## Exercise: formation energy and net spin moment per atom across crystals that contain tungsten

The table below lists the calculated formation energy and net spin moment per atom of 9 crystals that contain tungsten, obtained with PBEsol in GPAW.

```
crystal	structure	formation energy (eV/atom)	net moment per atom (μB)
Zn2FeW	P4/mmm	0.169	0.655
MnFeW2Si4	Pmc2_1	-0.117	0.229
VW4N5	I4/m	-0.280	0.215
Al5CoW2	P4/mmm	-0.092	0.204
CoNiW2	P4/mmm	0.220	0.102
V2WMoO10	P-4	-2.155	0.092
NbVWMoO10	Pmm2	-2.235	0.045
VCo4W3P4	Pm	-0.642	0.026
HfCrWN3	P3m1	-0.792	0.000
```

As a rule, though not without exceptions, a larger net spin moment per atom goes together with a higher formation energy in this table. Compare MnFeW2Si4 with CoNiW2. With 0.229 μB against 0.102 μB, MnFeW2Si4 has the larger net spin moment per atom, and still its formation energy is lower: −0.117 eV/atom against 0.220 eV/atom. Likewise, compare V2WMoO10 with VCo4W3P4. The net spin moment per atom of V2WMoO10 is larger (0.092 μB versus 0.026 μB), and still its formation energy of −2.155 eV/atom is lower than that of VCo4W3P4, which is −0.642 eV/atom. The net spin moment per atom ranges from 0.000 μB for HfCrWN3 up to 0.655 μB for Zn2FeW.